## Computed density of states near the Fermi level and work function for films with (100) faces

Here we summarize PBEsol calculations in Quantum ESPRESSO of the density of states near the Fermi level and work function for 12 films with (100) faces.

| crystal | crystal structure | film | DOS within 0.2 eV of the Fermi level (states/eV per atom) | work function (eV) |
|---|---|---|---|---|
| ZrCuSn2(100) | P4/nmm | 4.1 Å | 0.47 | 4.28 |
| Pt4Si2GeSn(100) | – | 7 Å, Sn at the surface | 0.40 | 4.74 |
| CaN2(100) | I4/mmm | 7.1 Å | 0.40 | 2.55 |
| CoReB(100) | – | 8 Å, Co at the surface | 0.84 | 5.39 |
| TaCu4Ag2Sn(100) | – | 9 Å, Ta at the surface | 0.65 | 4.77 |
| CaCoNiAs2(100) | I-4m2 | 4.0 Å | 0.64 | 4.65 |
| YRu2Si2(100) | I4/mmm | 8.3 Å | 0.75 | 4.50 |
| TaNb(100) | Cmmm | 4.9 Å | 0.86 | 3.74 |
| Al2CoCu(100) | Pmn2_1 | 4.1 Å | 0.62 | 4.63 |
| RuPbO4(100) | P-42_1m | 9.5 Å | 0.44 | 5.35 |
| HfNi2Si2(100) | I4/mmm | 7.4 Å | 0.82 | 4.76 |
| BaAl4(100) | I4/mmm | 6.8 Å | 0.64 | 3.68 |

Across the table, the work function does not follow the density of states near the Fermi level in any obvious way. The 3 crystals that contain tin have a mean density of states near the Fermi level of 0.51 states/eV per atom, and the others one of 0.67 states/eV per atom.